The table lists 6 films that contain indium. For each, it gives the surface energy, band gap and mean nearest-neighbour distance. The values were calculated with PBEsol+D3(BJ) in SIESTA.

| crystal | crystal structure | film | surface energy (J/m²) | band gap (eV) | mean nearest-neighbour distance (Å) |
|---|---|---|---|---|---|
| AlIn2Sb3(100) | I-4m2 | 4.6 Å | 0.7 | 1.07 | 2.72 |
| In2PBr(100) | Pmn2_1 | 6.2 Å | 0.6 | 0.29 | 2.72 |
| In3SbP2(010) | Imm2 | 6.4 Å | 1.0 | 0.00 | 2.60 |
| In2S3(11-20) | R-3c | 9.9 Å | 0.9 | 0.54 | 2.53 |
| AlInP2(11-20) | R3m | 6.1 Å | 1.1 | 0.52 | 2.40 |
| In2O3(0001) | R-3c | 4.8 Å | 1.6 | 1.32 | 2.05 |

We saw a tendency in the table. Where the mean nearest-neighbour distance was larger, the surface energy was mostly lower. In3SbP2(010) went against this. Its mean nearest-neighbour distance was larger than that of In2S3(11-20) (2.60 Å against 2.53 Å). Yet its surface energy was higher: 1.0 J/m² against 0.9 J/m².